Each row holds one of 10 crystals that contain selenium. The columns give Young's modulus, bulk modulus and mean nearest-neighbour distance. The values come from calculations with PET-OMat-S in UPET.

| crystal | Young's modulus (GPa) | bulk modulus (GPa) | mean nearest-neighbour distance (Å) |
|---|---|---|---|
| MnTeSe (P2_1/c) | 147.6 | 95.52 | 2.4740 |
| Zn2SeS (Cm) | 78.3 | 61.65 | 2.3960 |
| Zn4Te2SeS (C2) | 63.5 | 50.45 | 2.4938 |
| NiPdTe2Se2 (P2) | 57.9 | 50.27 | 2.5088 |
| ZnIn2Se2S2 (Cmm2) | 51.0 | 37.19 | 2.4534 |
| LiSnTeSe (R3m) | 48.4 | 33.40 | 2.8703 |
| Ga3InHg2Se8 (C2) | 42.7 | 29.37 | 2.5051 |
| Cd3TeSeS (Imm2) | 40.8 | 43.23 | 2.6748 |
| CdPbSeS (Pmm2) | 38.9 | 28.78 | 2.7353 |
| Na6ZnSe2S2 (Cmc2_1) | 31.6 | 27.74 | 2.6592 |

In most pairs of crystals, the one with the higher Young's modulus also has the higher bulk modulus. Compare LiSnTeSe with Cd3TeSeS. The Young's modulus of LiSnTeSe is higher: 48.4 GPa against 40.8 GPa. The bulk modulus of LiSnTeSe is lower: 33.40 GPa against 43.23 GPa. Of the crystals in the table, MnTeSe has the highest Young's modulus, at 147.6 GPa. The lowest Young's modulus belongs to Na6ZnSe2S2, at 31.6 GPa.